This table covers 13 single layers that contain sulfur and gives energy above the bulk and mean nearest-neighbour distance for each. The values come from SevenNet-0+D3(BJ) calculations run in SevenNet.

```json
[
  {"crystal": "MgAl2S4", "energy above the bulk (J/m²)": 0.29, "mean nearest-neighbour distance (Å)": 2.259},
  {"crystal": "Ga2In2SeS3", "energy above the bulk (J/m²)": 0.29, "mean nearest-neighbour distance (Å)": 2.408},
  {"crystal": "Ga2SeS", "energy above the bulk (J/m²)": 0.30, "mean nearest-neighbour distance (Å)": 2.409},
  {"crystal": "PtSnS4", "energy above the bulk (J/m²)": 0.50, "mean nearest-neighbour distance (Å)": 2.427},
  {"crystal": "GaInS2", "energy above the bulk (J/m²)": 0.29, "mean nearest-neighbour distance (Å)": 2.446},
  {"crystal": "PtSn2S6", "energy above the bulk (J/m²)": 0.39, "mean nearest-neighbour distance (Å)": 2.463},
  {"crystal": "GaIn3Se2S2", "energy above the bulk (J/m²)": 0.28, "mean nearest-neighbour distance (Å)": 2.505},
  {"crystal": "Hf2SnS6", "energy above the bulk (J/m²)": 0.37, "mean nearest-neighbour distance (Å)": 2.550},
  {"crystal": "Hf4Se3S5", "energy above the bulk (J/m²)": 0.42, "mean nearest-neighbour distance (Å)": 2.569},
  {"crystal": "HfSnSe2S2", "energy above the bulk (J/m²)": 0.35, "mean nearest-neighbour distance (Å)": 2.592},
  {"crystal": "In6Se5S", "energy above the bulk (J/m²)": 0.28, "mean nearest-neighbour distance (Å)": 2.632},
  {"crystal": "SnSeS", "energy above the bulk (J/m²)": 0.32, "mean nearest-neighbour distance (Å)": 2.640},
  {"crystal": "Sn3Se4S2", "energy above the bulk (J/m²)": 0.31, "mean nearest-neighbour distance (Å)": 2.651}
]
```

The mean nearest-neighbour distance of Sn3Se4S2 is the largest here, at 2.651 Å. That of MgAl2S4 is the smallest, at 2.259 Å. Across these rows, mean nearest-neighbour distance and energy above the bulk vary without a clear pattern.